For 6 crystals of space group I-42m that contain tellurium, the table gives the band gap, mean nearest-neighbour distance, lattice parameter c and density as calculated with r2SCAN+rVV10 in the unnamed plane-wave code.

| crystal | band gap (eV) | mean nearest-neighbour distance (Å) | c (Å) | density (g/cm³) |
|---|---|---|---|---|
| AlNi2AgTe4 | 0.0 | 2.520 | 11.6904 | 6.075 |
| AlCu2AgTe4 | 0.0 | 2.576 | 11.8654 | 5.886 |
| Zn2AlAgTe4 | 1.6 | 2.644 | 12.1525 | 5.523 |
| Zn4TeSe2S | 1.9 | 2.401 | 11.3420 | 5.248 |
| Cu3SbTe4 | 0.0 | 2.582 | 12.0070 | 6.225 |
| Ca2AlAgTe4 | 2.0 | 2.756 | 13.5112 | 4.111 |

Whichever of lattice parameter c and mean nearest-neighbour distance is used for sorting, the crystals come out in the same order.